Calculated values of the minimum direct gaps for 16 crystals that contain hafnium are summarized below. The calculations used HSEsol as implemented in VASP 6.6.1. The geometries were taken from a preceding relaxation with r2SCAN. The mean atomic mass is given for reference and follows from the formula, not from the calculations.

| crystal | structure | mean atomic mass (u) | minimum direct gap (eV) |
|---|---|---|---|
| Sc2HfGeO7 | Cm | 41.2 | 6.26 |
| HfO2 | Pca2_1 | 70.2 | 6.14 |
| Mg2HfGeO6 | R3 | 39.6 | 6.11 |
| ZrHfSi2O8 | Cm | 37.8 | 6.11 |
| BaCaHf2O6 | P4/mmm | 63.0 | 5.47 |
| NaLaHf2O6 | Amm2 | 61.5 | 5.44 |
| ZrHfTi2O8 | Cm | 41.1 | 5.03 |
| HfGeO4 | P2_1/c | 52.5 | 4.35 |
| HfTiO4 | I-4m2 | 48.4 | 4.01 |
| ZrHfPb2O6 | P4/mmm | 78.0 | 3.42 |
| Hf2N2O | C2/c | 80.2 | 3.18 |
| ZrHfSn2O6 | P4/mmm | 60.3 | 2.62 |
| Sr2HfPbO6 | P4/mmm | 65.7 | 2.60 |
| HfSnC2 | P-4m2 | 80.3 | 1.91 |
| HfS2 | Fd-3m | 80.9 | 1.29 |
| Hf2InPt2Sb | I-42d | 164.0 | 1.18 |

The largest minimum direct gap in the table belongs to Sc2HfGeO7 (6.26 eV), and the smallest to Hf2InPt2Sb (1.18 eV). The minimum direct gap and the mean atomic mass broadly move in opposite directions: a larger minimum direct gap usually goes with a lower mean atomic mass. Compared with HfTiO4, HfO2 has a larger minimum direct gap (6.14 eV versus 4.01 eV) but a mean atomic mass that is higher (70.2 u versus 48.4 u), contrary to the general tendency. The 13 crystals that contain oxygen have a mean minimum direct gap of 4.67 eV, the others one of 1.46 eV.